Calculated maximum atomic spin moment and gap between filled and empty levels of point defects in crystals that contain zirconium

Here we consider 9 point defects in crystals that contain zirconium and report their maximum atomic spin moment and gap between filled and empty levels, which were calculated at the LDA level with CP2K. Before these calculations, the crystal structures had been relaxed with PBEsol.

```
crystal     crystal structure                                      defect  max. spin moment of an atom (μB)  gap between filled and empty levels (eV)
ZrTi2Pb3O9               Pmm2                  Ag-doped, cell of 30 atoms                              0.33                                     0.480
ZrTiO4                     Cm                                     16.7% V                              0.91                                     0.110
ZrMnO3                    R-3           Mn interstitial, cell of 41 atoms                              4.65                                     0.000
Zr3GeO8                 I-42m                   V-doped, cell of 24 atoms                              1.15                                     0.426
ZrSi3Ge2N8                 Pm   N vacancy (site 1 of 8), cell of 41 atoms                              0.43                                     0.153
ZrTiPb2O6                P4mm  O vacancy (next to 1 Ti), cell of 29 atoms                              0.02                                     0.000
ZrZnO3                    R3c                Zr vacancy, cell of 39 atoms                              0.00                                     0.000
Zr3Si3N8                   R3  N vacancy (next to 1 Si), cell of 27 atoms                              0.37                                     0.164
ZrO2                 I4_1/amd                Zr vacancy, cell of 29 atoms                              0.66                                     0.179
```

The maximum atomic spin moment does not follow the gap between filled and empty levels in any recognizable way across these crystals.